Summary of mean nearest-neighbour distance and maximum zone-centre phonon frequency without LO shift for crystals that contain iron

Calculations with LDA in GPAW gave the mean nearest-neighbour distance and maximum zone-centre phonon frequency without LO shift listed here for 11 crystals that contain iron. The mean atomic mass was not a calculated result but followed from the formula.

```
crystal       structure  mean nearest-neighbour distance (Å)  mean atomic mass (u)  max. phonon at Γ, no LO shift (cm⁻¹)
FePt             P4/mmm                                 2.63                   125                                 240.8
FeOs2Sn         Heusler                                 2.65                   139                                 220.9
TaFeSb     half-Heusler                                 2.53                   120                                 284.4
MnFe2         CdI2 type                                 2.39                    56                                 302.3
GaFe          CsCl type                                 2.46                    63                                 270.6
Cs2TlFeF6         Fm-3m                                 2.24                    64                                 515.1
FeSi              P2_13                                 2.25                    42                                 489.1
FeS2               Pnnm                                 2.18                    40                                 499.3
Fe2CoGe           F-43m                                 2.41                    61                                 271.3
FeRuTe4            P2/m                                 2.52                   111                                 282.0
TiFe          CsCl type                                 2.50                    52                                 250.3
```

Cs2TlFeF6 had the highest maximum zone-centre phonon frequency without LO shift, 515.1 cm⁻¹, and FeOs2Sn the lowest, 220.9 cm⁻¹. As a tendency, crystals with a larger mean nearest-neighbour distance showed a lower maximum zone-centre phonon frequency without LO shift. One exception was TaFeSb: its mean nearest-neighbour distance was larger than that of GaFe (2.53 Å against 2.46 Å), yet its maximum zone-centre phonon frequency without LO shift was higher (284.4 cm⁻¹ against 270.6 cm⁻¹).